### Data set on films with (010) faces, with mean nearest-neighbour distance and surface energy

PET-MAD-S 1.6 calculations in UPET 0.3.1 gave the mean nearest-neighbour distance and surface energy listed here for 12 films with (010) faces.

```
crystal          crystal structure    film  mean nearest-neighbour distance (Å)  surface energy (J/m²)
Zn3Hg2SeS4(010)               Imm2   7.9 Å                                 2.35                   0.36
ZnGa8Pt(010)                  C222  17.3 Å                                 2.53                   0.77
AlGa2As2P(010)                Imm2   8.0 Å                                 2.39                   0.77
CdP2(010)                   Pna2_1   8.2 Å                                 2.32                   0.80
Y2Sc2InN5(010)                Immm   4.7 Å                                 2.22                   1.10
Sc3In2N5(010)                 Immm   9.1 Å                                 2.23                   1.18
Al3Cu(010)                    C2/m   6.9 Å                                 2.60                   1.22
Ta2VC3(010)                   Immm  10.9 Å                                 2.11                   1.56
SnO2(010)                     Pbcn  11.7 Å                                 2.01                   1.61
Ga3AlN4(010)                    Cm   6.4 Å                                 1.85                   2.03
TaNb(010)                     Cmmm   9.3 Å                                 2.77                   2.33
TiW(010)                      Cmmm  13.7 Å                                 2.69                   2.60
```

In this set, mean nearest-neighbour distance and surface energy appeared unrelated. The highest surface energy was found for TiW(010), at 2.60 J/m². The lowest surface energy was that of Zn3Hg2SeS4(010), at 0.36 J/m².